The table lists maximum gap near the Fermi level and distance to the site's neighbours for 9 point defects in crystals that contain tin. All values were calculated at the r2SCAN level with the unnamed code.

\begin{tabular}{lrrrr}
\hline
crystal & crystal structure & defect & max. gap near the Fermi level (eV) & mean distance to neighbours (Å) \\
\hline
Sn4Se7S & – & Sb-doped, sheet, cell of 36 atoms & 0.5 & 2.9238 \\
HfSn3O8 & C222 & Si-doped, cell of 48 atoms & 2.8 & 1.8547 \\
CdSnP2 & I-42d & Ag-doped, cell of 32 atoms & 0.7 & 2.4944 \\
Si2GeSn & R3m & P-doped, cell of 28 atoms & 0.3 & 2.5225 \\
SnO2 & Pbcn & 6.25\% F & 1.5 & 2.2169 \\
SnS2 & Fd-3m & 6.25\% Cu & 0.6 & 2.4115 \\
Sn2Pb4Te5Se & P3m1 & Ge-doped, cell of 36 atoms & 0.8 & 3.1763 \\
Sn2O3 & – & P-doped, sheet, cell of 30 atoms & 1.7 & 1.7620 \\
ZnAg2SnS4 & Pmn2\_1 & Br-doped, cell of 32 atoms & 0.5 & 2.8100 \\
\hline
\end{tabular}

Among the crystals listed, maximum gap near the Fermi level is largest for Si-doped HfSn3O8 and smallest for P-doped Si2GeSn, with 2.8 eV and 0.3 eV respectively. Crystals with a larger maximum gap near the Fermi level tend to have a smaller distance to the site's neighbours. Ge-doped Sn2Pb4Te5Se and P-doped Si2GeSn do not follow this tendency. The maximum gap near the Fermi level of Ge-doped Sn2Pb4Te5Se is larger (0.8 eV vs. 0.3 eV), yet its distance to the site's neighbours is larger than that of P-doped Si2GeSn (3.1763 Å vs. 2.5225 Å). Crystals that contain oxygen (3 entries) have a mean maximum gap near the Fermi level of 2.0 eV, the others one of 0.6 eV.